For 6 crystals that contain platinum, the densities of states near the Fermi level were calculated with rev-vdW-DF2, using CP2K, and are summarised in the table. The crystal structures had been relaxed beforehand with r2SCAN. The column of mean atomic mass is derived from the chemical formula alone.

| crystal | DOS within 0.2 eV of the Fermi level (states/eV per atom) | mean atomic mass (u) |
|---|---|---|
| Cu5Pt (Cmmm) | 0.32 | 85.5 |
| AlPt (P2_13) | 0.21 | 111.0 |
| NbPtRu2 (P4/mmm) | 0.79 | 122.5 |
| NbPtRh2 (P4/mmm) | 0.66 | 123.5 |
| ZrPt (CsCl type) | 1.04 | 143.2 |
| Pt9Mo (P-6m2) | 1.44 | 185.2 |

At the ends of the range of the density of states near the Fermi level stand Pt9Mo (1.44 states/eV per atom) and AlPt (0.21 states/eV per atom). The density of states near the Fermi level and the mean atomic mass tend to rise together, with a higher density of states near the Fermi level usually accompanied by a higher mean atomic mass. One departure from this is found for Cu5Pt compared with AlPt. The density of states near the Fermi level is higher for Cu5Pt (0.32 states/eV per atom against 0.21 states/eV per atom), but the mean atomic mass is lower (85.5 u against 111.0 u).